For 6 point defects in crystals that contain zinc I computed the maximum gap near the Fermi level and outward shift of the neighbours using PBEsol as implemented in Quantum ESPRESSO 7.5. The values are collected below.

| crystal | crystal structure | defect | max. gap near the Fermi level (eV) | mean outward shift of neighbours (Å) |
|---|---|---|---|---|
| ZnBe3O4 | I-42m | Zn-on-Be antisite (site 2 of 2), +0.5% biaxial strain in the (001) plane, cell of 32 atoms | 4.0 | 0.2 |
| MgZnO2 | R-3m | Mg vacancy, +2.4% biaxial strain in the (0001) plane, cell of 27 atoms | 2.5 | 0.2 |
| MgZn2O3 | P-3m1 | Mg-on-Zn antisite, +3% biaxial strain in the (0001) plane, cell of 24 atoms | 1.9 | 0.0 |
| ZnAl2O4 | spinel | O vacancy, cell of 27 atoms | 2.5 | −0.1 |
| Zn2SeS | P3m1 | Zn vacancy (site 1 of 6), cell of 35 atoms | 1.2 | −0.2 |
| ZnCd2SeS2 | P3m1 | Cd vacancy (next to 1 S and 3 Se), cell of 23 atoms | 0.9 | −0.3 |

As a rule, a larger maximum gap near the Fermi level goes with a larger outward shift of the neighbours in this table. Compare the O vacancy in ZnAl2O4 with the Mg-on-Zn antisite in MgZn2O3: the first has the larger maximum gap near the Fermi level (2.5 eV against 1.9 eV) and still the smaller outward shift of the neighbours (−0.1 Å against 0.0 Å). In this set the maximum gap near the Fermi level is smallest for the Cd vacancy in ZnCd2SeS2 (0.9 eV) and largest for the Zn-on-Be antisite in ZnBe3O4 (4.0 eV).